Tellurium-doped crystals: change in volume per atom, distance to the site's neighbours and substitution energy

For 13 tellurium-doped crystals, the change in volume per atom, distance to the site's neighbours and substitution energy were computed at the MACE-MPA-0 level with MACE. The results are collected in the table.

```
crystal    crystal structure                                                             defect  change in volume (%)  mean distance to neighbours (Å)  substitution energy (eV)
LiNbO3                   R3c                                         Te-doped, cell of 40 atoms                  3.87                             2.23                     5.345
Ga2Se2S                 Imm2                                         Te-doped, cell of 45 atoms                  1.14                             2.64                     0.598
Ga3InP4                 Amm2                                         Te-doped, cell of 32 atoms                  2.09                             2.73                    −0.089
Al3Ga4Sb7                 Cm                                         Te-doped, cell of 42 atoms                  0.01                             2.77                    −0.195
HfCu2P2                P-3m1                                         Te-doped, cell of 30 atoms                  3.11                             2.79                     0.975
Ga3InSb4                 R3m                                         Te-doped, cell of 32 atoms                  0.42                             2.80                    −0.162
AlInSbAs                P3m1                                         Te-doped, cell of 36 atoms                  0.04                             2.83                    −0.541
SnS2                   Fd-3m                                         Te-doped, cell of 48 atoms                  1.54                             2.87                     0.711
LiBr                  I4/mmm  Te-doped, +2% biaxial strain in the (001) plane, cell of 32 atoms                  1.75                             2.88                     3.042
InP                rock salt                                         Te-doped, cell of 54 atoms                  1.34                             2.97                    −0.477
Sn                   diamond                                         Te-doped, cell of 32 atoms                  1.06                             3.02                     0.476
CaMg2Bi2               P-3m1                                         Te-doped, cell of 30 atoms                 −0.09                             3.20                    −0.893
Sr2H3I                 P-3m1                                         Te-doped, cell of 24 atoms                  1.72                             3.77                     0.570
```

Where the substitution energy is higher, the change in volume per atom is, as a rule, larger too. Against this trend, the change in volume per atom of Te-doped Ga2Se2S (1.14 %) is smaller than that of Te-doped Ga3InP4 (2.09 %), even though the substitution energy of Te-doped Ga2Se2S (0.598 eV) is higher than that of Te-doped Ga3InP4 (−0.089 eV). Also inconsistent with the tendency are the values for Te-doped Ga3InSb4 and Te-doped InP. The change in volume per atom of Te-doped Ga3InSb4 is smaller (0.42 % against 1.34 %), even though Te-doped Ga3InSb4 has the higher substitution energy (−0.162 eV against −0.477 eV). Averaged over the 4 crystals that contain indium, the substitution energy is −0.317 eV. For the other crystals the average is 1.181 eV. Among the crystals listed, Te-doped LiNbO3 has the highest substitution energy, at 5.345 eV, and Te-doped CaMg2Bi2 the lowest, at −0.893 eV.